The bulk modulus, formation energy and lattice parameter c given here for 6 crystals of space group Cmc2_1 that contain sulfur are results of PBEsol calculations carried out with the unnamed plane-wave code.

```
crystal	bulk modulus (GPa)	formation energy (eV/atom)	c (Å)
K2SeS2	20.14	-0.831	7.301
CdHg2Se2S	54.10	-0.332	6.967
Mg2CdSeS2	55.20	-1.117	6.646
CdHg2SeS2	56.93	-0.331	6.867
Ag2SnSeS2	56.94	-0.225	6.808
Cu2GeSe2S	74.03	-0.253	6.310
```

Among the crystals listed, the formation energy is highest for Ag2SnSeS2 at -0.225 eV/atom and lowest for Mg2CdSeS2 at -1.117 eV/atom. Where the formation energy is higher, the bulk modulus is usually higher too. An exception is K2SeS2: its formation energy is higher than that of Mg2CdSeS2 (-0.831 eV/atom against -1.117 eV/atom), yet its bulk modulus is lower (20.14 GPa against 55.20 GPa).